For 6 crystals of space group Pnma that contain bromine we calculated the minimum direct gaps with HSE06@PBE in GPAW, and the table collects those values. We took the structures as relaxed with PBE and then ran the calculations on them. The mean atomic mass column is just worked out from the formula of each crystal.

```
crystal,minimum direct gap (eV),mean atomic mass (u)
Zn2BrN,3.1,56
CsAlBr4,5.4,80
SrBr2,5.5,82
CsSrBr3,5.6,92
BaBr2,5.5,99
CsBaBr3,5.6,102
```

There's a tendency here. Where the mean atomic mass is higher, the minimum direct gap is usually larger as well. Not every crystal fits, though. BaBr2 has a mean atomic mass of 99 u against 92 u for CsSrBr3, but its minimum direct gap, at 5.5 eV, is smaller than the 5.6 eV of CsSrBr3. For the minimum direct gap, the 3 crystals that contain caesium give a mean of 5.5 eV, and all the others a mean of 4.7 eV.